# Formation energies across crystals of space group Cm

The table lists the formation energies of 9 crystals of space group Cm, calculated with PBEsol in Quantum ESPRESSO. The mean atomic mass is not a calculated result but follows from the formula.

```
crystal,mean atomic mass (u),formation energy (eV/atom)
In5Ag3Au2Sn2,127.42,-0.01
In3SbAs2,102.68,-0.14
In5As3P2,86.08,-0.20
NbW2SiGe5,94.65,-0.20
Ga5InAs5P,72.42,-0.29
AlB5Sb2N4,31.72,-0.34
Ga3As2P,65.00,-0.34
Al4GaInP6,39.86,-0.48
YAl3In2N6,40.29,-0.94
```

In5Ag3Au2Sn2 has the highest formation energy in the table (−0.01 eV/atom), and YAl3In2N6 has the lowest (−0.94 eV/atom). Crystals with a higher mean atomic mass mostly have a higher formation energy. Compare YAl3In2N6 and AlB5Sb2N4: the mean atomic mass is 40.29 u against 31.72 u, the formation energy −0.94 eV/atom against −0.34 eV/atom, so YAl3In2N6 combines a higher mean atomic mass with a formation energy that is lower. Averaged over the 3 crystals that contain aluminium, the formation energy is −0.59 eV/atom. The remaining crystals average −0.20 eV/atom. The formation energy of Al4GaInP6 is −0.48 eV/atom, that of YAl3In2N6 −0.94 eV/atom, although their mean atomic mass is nearly the same (39.86 u against 40.29 u).

These results do not establish that each crystal can be made, and some of them exist only on paper.